The table below lists the surface energy, mean nearest-neighbour distance and work function of 17 films that contain carbon, all calculated with PBEsol in GPAW.

```
crystal         crystal structure    film  surface energy (J/m²)  mean nearest-neighbour distance (Å)  work function (eV)
ZrTa2C3(10-10)              P-3m1   5.5 Å                   4.02                                2.040                4.55
Ta2NbC3(001)                 Immm   4.7 Å                   3.84                                2.168                4.27
TaNbC2(010)                  C2/m   4.7 Å                   3.65                                2.161                4.16
Zr3MoC4(010)                 C2/m   4.9 Å                   3.25                                2.143                3.60
Ta2GaC(10-10)            P6_3/mmc  10.7 Å                   3.13                                2.291                4.28
Ta2AlC(11-20)                R-3m   9.2 Å                   2.79                                2.298                3.87
TaNbCS(010)                  Imm2   6.3 Å                   2.53                                2.219                4.65
VSiC2(11-20)                  R3m   9.3 Å                   2.31                                1.864                4.52
Nb2CN(11-20)                 P3m1   6.5 Å                   1.73                                1.975                3.81
TaSiC2(10-10)              P6_3mc  13.9 Å                   1.72                                1.925                4.81
SiPbC2(11-20)                 R3m   8.5 Å                   1.41                                1.947                4.63
LiMoC2(11-20)                R-3m   9.2 Å                   1.27                                2.003                4.59
NbSiGeC(11-20)               P3m1   7.3 Å                   1.08                                2.099                3.88
SnC(001)                     Pnnm   5.3 Å                   0.84                                1.804                4.44
Zr4As4C(100)               I4/mmm   7.0 Å                   0.78                                2.454                4.21
Ge3C(100)                   P-4m2  12.7 Å                   0.73                                2.144                4.44
CaCO(100)                    I4mm   3.6 Å                   0.55                                1.642                3.06
```

The work function ranges from 3.06 eV for CaCO(100) up to 4.81 eV for TaSiC2(10-10). If you compare the mean nearest-neighbour distance with the work function crystal by crystal, no clear trend appears.